### Maximum atomic spin moment and maximum gap near the Fermi level of point defects in crystals that contain chlorine

Below are 15 point defects in crystals that contain chlorine with their maximum atomic spin moment and maximum gap near the Fermi level. Each value was calculated in GPAW with HSE06@PBE. The structures used here come from an earlier relaxation with PBE+D3(BJ).

```
crystal,crystal structure,defect,max. spin moment of an atom (μB),max. gap near the Fermi level (eV)
NbSbI4Cl4,Imm2,"I vacancy (1-fold site), cell of 29 atoms",0.297,0.460
Al2PBrCl2,P2/m,"Zr-doped, cell of 24 atoms",0.504,1.334
ZnCl2,P4_2/nmc,"Sb-doped, cell of 24 atoms",0.332,2.034
Pb2I3Cl,P3m1,"H interstitial, cell of 37 atoms",0.069,2.059
HfNCl,R-3m,"Hf vacancy, +1.6% biaxial strain in the (0001) plane, cell of 23 atoms",0.187,2.354
MgCdCl4,C2/m,"Sb-doped, cell of 36 atoms",0.338,2.536
ZrHfCl8,P2,"S-doped, cell of 30 atoms",0.414,2.604
Mg2BrCl3,P3m1,"Cl vacancy (site 3 of 3), cell of 23 atoms",0.033,2.652
MgCl2,CdI2 type,"Au-doped, cell of 27 atoms",0.440,2.806
CdCl2,R-3m,"In-doped, cell of 36 atoms",0.253,2.861
MgZnCl4,C2/m,25% Ga,0.340,2.969
HfCl4,P2/c,"Cl vacancy (2-fold site), cell of 29 atoms",0.252,3.122
AlClO,Pmmn,"P-doped, cell of 24 atoms",0.249,3.175
ZrCl4,P2/c,"Cl vacancy (2-fold site), cell of 29 atoms",0.316,3.655
Mg3Cl5F,P3m1,"Cl interstitial, cell of 37 atoms",0.249,3.659
```

Knowing the maximum atomic spin moment of a crystal here does not help predict its maximum gap near the Fermi level.